What follows are 9 point defects in crystals that contain sulfur with their gap between filled and empty levels and defect formation energy. Every value comes from our own PBE calculations in Quantum ESPRESSO.

| crystal | crystal structure | defect | gap between filled and empty levels (eV) | defect formation energy (eV) |
|---|---|---|---|---|
| SrCaTeS | R3m | Sr-on-Ca antisite, cell of 28 atoms | 1.5 | -0.1 |
| Zn3CdSeS3 | Cm | S vacancy (site 3 of 3), +1.6% biaxial strain in the (001) plane, cell of 31 atoms | 1.3 | 3.0 |
| In2CdS4 | spinel | S vacancy, cell of 27 atoms | 0.6 | 2.4 |
| Ge2TeS | Cm | Te-on-S antisite, cell of 36 atoms | 0.5 | 0.4 |
| Tl2SnAs2S6 | P-3 | S-on-Tl antisite, cell of 33 atoms | 0.3 | 1.9 |
| Ga2S3 | Cc | Ga vacancy (site 1 of 2), cell of 29 atoms | 0.1 | 3.7 |
| Lu2CdS4 | spinel | H interstitial, cell of 29 atoms | 0.0 | 1.6 |
| Cd3SeS2 | P3m1 | Cd interstitial, cell of 25 atoms | 0.0 | 2.4 |
| Cu6Hg3As4S12 | R3 | As-on-S antisite (site 4 of 4), cell of 25 atoms | 0.0 | 0.9 |

In this table, the defect formation energy and the gap between filled and empty levels show no clear relation to each other.

The defect energies refer to neutral defects, with atoms exchanged with the pure elements.